## Crystals of space group Pmn2_1 and their computed mean nearest-neighbour distance and density

For 6 crystals of space group Pmn2_1, we calculated mean nearest-neighbour distance and density with PBE as implemented in ABINIT, and the results are collected below. The mean atomic mass simply comes from the formula and is not an output of the calculations.

```
crystal	mean atomic mass (u)	mean nearest-neighbour distance (Å)	density (g/cm³)
GaInN2	53.14	2.015	6.4
ZnSiP2	38.85	2.254	3.3
InAlN2	42.45	1.964	5.4
Li3PO4	14.47	1.708	2.4
BaSrF4	50.16	2.525	4.9
GaAlN2	31.18	1.917	4.6
```

For the density, the extremes are GaInN2 (6.4 g/cm³) and Li3PO4 (2.4 g/cm³). There is a clear tendency in the table for a higher density to come with a higher mean atomic mass. The tendency does not hold for InAlN2 and BaSrF4. The density is 5.4 g/cm³ for InAlN2 and 4.9 g/cm³ for BaSrF4, while the mean atomic mass is 42.45 u and 50.16 u respectively, so the mean atomic mass of InAlN2 is lower. BaSrF4 has heavier atoms than InAlN2, yet it is less dense. That is because its atoms take up more room: 17.060 Å³ per atom compared with 13.088 Å³. Taking the 3 crystals that contain nitrogen on their own gives a mean density of 5.5 g/cm³, against 3.5 g/cm³ for the others.